Results for crystals of three elements: minimum optical phonon frequency and bulk modulus

Each of the 12 crystals of three elements in the table was calculated with MACE-MPA-0 in MACE 0.3.16, and the table gives the resulting minimum optical phonon frequency and bulk modulus.

```
crystal            min. optical phonon at Γ (cm⁻¹)  bulk modulus (GPa)
FeCo2Si (Heusler)                           209.97                 233
NbVC (P3m1)                                 166.39                 228
Al3P2N (C222)                               117.93                 106
W5Si9Ge (Fmm2)                               97.83                 298
Ta3AlC4 (C2/m)                               96.31                 325
Al6Ni5Cu (Cmmm)                              83.54                 165
Fe5Pt2Ru (Cmmm)                              81.60                 188
ScTaGe4 (F222)                               77.25                 139
ZnCdO2 (P3m1)                                67.38                 106
Hf2Al3Cu (Cm)                                58.41                 121
Si3Se2O4 (C2)                                23.01                  69
AuBi2Sb2 (Aea2)                              14.59                  56
```

Of all the entries, Ta3AlC4 reaches the highest bulk modulus and AuBi2Sb2 the lowest, with 325 GPa and 56 GPa respectively. There is a general tendency for a higher minimum optical phonon frequency to go with a higher bulk modulus. A departure from this pattern is seen for Al3P2N and Fe5Pt2Ru. Their minimum optical phonon frequencies are 117.93 cm⁻¹ and 81.60 cm⁻¹, so Al3P2N has the higher minimum optical phonon frequency, but the bulk moduli are 106 GPa and 188 GPa, so the bulk modulus of Al3P2N is lower.